## Density and volume per atom across a set of crystals of two elements

Calculations with PBE in the unnamed plane-wave code provide the density and volume per atom of the 11 crystals of two elements gathered in the table below. Of the quantities in the table, only the mean atomic mass is not a calculated result, being given by the formula of each crystal.

| crystal | density (g/cm³) | mean atomic mass (u) | volume per atom (Å³) |
|---|---|---|---|
| Fe4Pt (I4/m) | 10.932 | 84 | 12.71 |
| Ta2N (P3m1) | 15.352 | 125 | 13.55 |
| WF (zinc blende) | 11.822 | 101 | 14.25 |
| AgSi3 (Im-3m) | 4.675 | 48 | 17.06 |
| Zr3F2 (I4/mmm) | 5.813 | 62 | 17.81 |
| Si3Ge (P-4m2) | 3.076 | 39 | 21.17 |
| LaB (rock salt) | 5.451 | 75 | 22.80 |
| In2Ge (P6_3/mmc) | 6.623 | 101 | 25.26 |
| Ca3F (Cu3Au type) | 1.650 | 35 | 35.04 |
| Ba3Si (Cu3Au type) | 4.672 | 110 | 39.10 |
| SbBr2 (Pn-3m) | 3.473 | 94 | 44.88 |

Comparing the volume per atom with the density, one finds that a larger volume per atom goes with a lower density in most of the table. A departure from this tendency is seen for In2Ge and AgSi3. Of the two, In2Ge has the larger volume per atom, 25.26 Å³ compared with 17.06 Å³, whereas its density, 6.623 g/cm³, is higher than the 4.675 g/cm³ of AgSi3. The comparison between In2Ge and AgSi3 shows that a larger volume per atom does not by itself mean a lower density. The atoms of In2Ge have a mean mass of 101 u, those of AgSi3 only 48 u, and since density is mean atomic mass divided by volume per atom, this heavier mass makes In2Ge the denser of the two. The largest volume per atom in the table belongs to SbBr2 and the smallest to Fe4Pt, the two values being 44.88 Å³ and 12.71 Å³.